**Table of density of states near the Fermi level and change in volume per atom: point defects in crystals that contain germanium**

Values: density of states near the Fermi level and change in volume per atom of 21 point defects in crystals that contain germanium, obtained from PBEsol calculations run in VASP.

| crystal | crystal structure | defect | DOS within 0.4 eV of the Fermi level (states/eV per atom) | change in volume (%) |
|---|---|---|---|---|
| Si3Ge3Sn2 | R3m | 8.33% Ga | 0.11 | −0.25 |
| Si3Ge2Sn2C3 | P3m1 | 16.7% Al | 0.12 | 0.07 |
| MoGe2 | Pnma | 25% W | 0.14 | 0.13 |
| Si4GeC3 | Pmm2 | 16.7% N | 0.15 | 0.26 |
| Si2GeSn | P3m1 | 11.1% Bi | 0.15 | 0.80 |
| Ge3Sn | P6_3mc | 25% Al | 0.17 | −2.37 |
| Si5Ge3Sn2 | R3m | 16.7% Sb | 0.20 | −0.11 |
| Si5Ge2C3 | R3m | 16.7% B | 0.22 | 2.81 |
| BeCu2GeSe4 | I-42m | Sb-doped, cell of 32 atoms | 0.23 | 1.26 |
| GeSn3C2 | P3m1 | 25% N | 0.25 | 1.34 |
| ScAgGe | P-62m | As-doped, cell of 27 atoms | 0.28 | −0.01 |
| NiPt3SiGe3 | Pm | 16.7% Pd | 0.29 | −0.26 |
| Pd2Pt2Si3Ge | Pm | 25% Au | 0.30 | 1.60 |
| Ni2SiGe | P2_1/m | 25% Co | 0.31 | −1.03 |
| GeSn | I-4m2 | 25% As, +1.5% biaxial strain in the (001) plane | 0.33 | 1.63 |
| Ni3IrSi2Ge2 | Pm | 25% As | 0.34 | 1.49 |
| CaHgGeSb2 | P-6m2 | 25% Sc | 0.42 | −0.81 |
| Ni8Si3Ge | Pm | Zn-doped, cell of 24 atoms | 0.43 | 1.66 |
| Hf2Ge | I4/mcm | Sc-doped, cell of 24 atoms | 0.53 | 0.34 |
| PdIrGe | P4/nmm | Si-doped, cell of 24 atoms | 0.68 | −0.40 |
| FeCo3Ni3Ge | P4mm | Mn-doped, cell of 32 atoms | 1.07 | −0.13 |

The density of states near the Fermi level does not follow the change in volume per atom in any clear way here. At the extremes of change in volume per atom stand Si5Ge2C3 with 16.7% B with 2.81 % and Ge3Sn with 25% Al with −2.37 %.